Below, the band gap and mean nearest-neighbour distance of 10 films that contain indium are shown. These values were obtained from PBEsol calculations in the unnamed plane-wave code.

```
crystal	crystal structure	film	band gap (eV)	mean nearest-neighbour distance (Å)
In2Ni2Au(11-20)	P3m1	6.4 Å	0.00	2.5474
Ga4In2Cu3Au9(110)	–	8 Å, Ga at the surface	0.00	2.7114
InAu3Sb2(100)	I4/mmm	4.0 Å	0.00	2.6579
In4Te3(10-11)	R-3m	3.7 Å	0.00	2.9222
InSe(010)	Pnnm	5.5 Å	0.00	2.7503
InBiS2(010)	P2_1/m	11.1 Å	0.31	2.5753
AlIn4Sb2P3(010)	Cm	6.4 Å	0.46	2.5271
Sc5Al5In10P4N16(010)	–	8 Å, P at the surface	1.19	2.0184
ScAl2InN4(11-20)	P3m1	5.0 Å	1.21	1.9149
ZnInAsTe(11-20)	R3m	4.3 Å	1.62	2.4877
```

Of all entries, the mean nearest-neighbour distance of In4Te3(10-11) is largest (2.9222 Å). That of ScAl2InN4(11-20) is smallest (1.9149 Å). In most cases, a larger band gap goes with a smaller mean nearest-neighbour distance. Exceptions may occur. InBiS2(010) is an exception. Its band gap is larger than that of In2Ni2Au(11-20) (0.31 eV against 0.00 eV). Yet its mean nearest-neighbour distance, 2.5753 Å, is larger than that of In2Ni2Au(11-20), 2.5474 Å.